Crystals of space group P-4m2 and their bulk modulus and Debye temperature

The table lists the bulk modulus and Debye temperature of 7 crystals of space group P-4m2. All values were calculated with PBEsol in VASP.

```
crystal     bulk modulus (GPa)  elastic Debye temperature (K)
B2SbAs                   120.1                            549
ZrNbO4                   204.2                            519
Si7Sn                     84.4                            498
Ga3CuP2S2                 84.8                            395
InBAs2                    82.7                            338
In3AgP2Te2                54.3                            206
Mg2Ag2SbAs                71.0                            192
```

A higher Debye temperature usually means a higher bulk modulus in this table. The link is a tendency, not an exact one. Compare B2SbAs with ZrNbO4. The Debye temperature of B2SbAs is higher, 549 K against 519 K. But the bulk modulus of B2SbAs is lower, 120.1 GPa against 204.2 GPa. The bulk modulus is highest for ZrNbO4 (204.2 GPa). It is lowest for In3AgP2Te2 (54.3 GPa).